## Elastic constant C13, transverse speed of sound, elastic constant C33 and maximum zone-centre phonon frequency without LO shift for a set of crystals of space group P-3m1 that contain palladium

For 12 crystals of space group P-3m1 that contain palladium I computed the elastic constant C13, transverse speed of sound, elastic constant C33 and maximum zone-centre phonon frequency without LO shift with PET-OMat-S in UPET 0.3.1, and the results are collected in the table below.

```json
[
  {"crystal": "HfPdTe4", "C13 (GPa)": 12.1, "transverse speed of sound (km/s)": 1.300, "C33 (GPa)": 20.3, "max. phonon at Γ, no LO shift (cm⁻¹)": 189.8},
  {"crystal": "ZrPdTe4", "C13 (GPa)": 18.5, "transverse speed of sound (km/s)": 1.429, "C33 (GPa)": 27.9, "max. phonon at Γ, no LO shift (cm⁻¹)": 217.5},
  {"crystal": "InPdSn2", "C13 (GPa)": 38.7, "transverse speed of sound (km/s)": 1.276, "C33 (GPa)": 101.7, "max. phonon at Γ, no LO shift (cm⁻¹)": 176.0},
  {"crystal": "CuPdSn2", "C13 (GPa)": 69.7, "transverse speed of sound (km/s)": 1.585, "C33 (GPa)": 129.4, "max. phonon at Γ, no LO shift (cm⁻¹)": 210.2},
  {"crystal": "PdPtTe2", "C13 (GPa)": 74.0, "transverse speed of sound (km/s)": 1.335, "C33 (GPa)": 130.8, "max. phonon at Γ, no LO shift (cm⁻¹)": 152.6},
  {"crystal": "NiPdSn2", "C13 (GPa)": 82.8, "transverse speed of sound (km/s)": 2.006, "C33 (GPa)": 162.8, "max. phonon at Γ, no LO shift (cm⁻¹)": 228.9},
  {"crystal": "In2Pd9Sn", "C13 (GPa)": 98.6, "transverse speed of sound (km/s)": 1.919, "C33 (GPa)": 225.5, "max. phonon at Γ, no LO shift (cm⁻¹)": 188.1},
  {"crystal": "NiPd5", "C13 (GPa)": 111.8, "transverse speed of sound (km/s)": 2.030, "C33 (GPa)": 266.1, "max. phonon at Γ, no LO shift (cm⁻¹)": 244.0},
  {"crystal": "Co3Pd2", "C13 (GPa)": 113.3, "transverse speed of sound (km/s)": 2.478, "C33 (GPa)": 295.7, "max. phonon at Γ, no LO shift (cm⁻¹)": 276.0},
  {"crystal": "Ni2Pd", "C13 (GPa)": 115.9, "transverse speed of sound (km/s)": 2.783, "C33 (GPa)": 332.9, "max. phonon at Γ, no LO shift (cm⁻¹)": 264.6},
  {"crystal": "Pd3Ir", "C13 (GPa)": 129.1, "transverse speed of sound (km/s)": 2.083, "C33 (GPa)": 296.7, "max. phonon at Γ, no LO shift (cm⁻¹)": 205.0},
  {"crystal": "PdRu4", "C13 (GPa)": 143.3, "transverse speed of sound (km/s)": 3.261, "C33 (GPa)": 482.5, "max. phonon at Γ, no LO shift (cm⁻¹)": 260.0}
]
```

Co3Pd2 has the highest maximum zone-centre phonon frequency without LO shift in the table at 276.0 cm⁻¹, while PdPtTe2 has the lowest at 152.6 cm⁻¹. There is a general tendency for the transverse speed of sound to be higher where the maximum zone-centre phonon frequency without LO shift is higher, with some exceptions. The trend breaks for ZrPdTe4 relative to In2Pd9Sn, where a higher maximum zone-centre phonon frequency without LO shift (217.5 cm⁻¹ rather than 188.1 cm⁻¹) comes with a transverse speed of sound that is lower, namely 1.429 km/s rather than 1.919 km/s.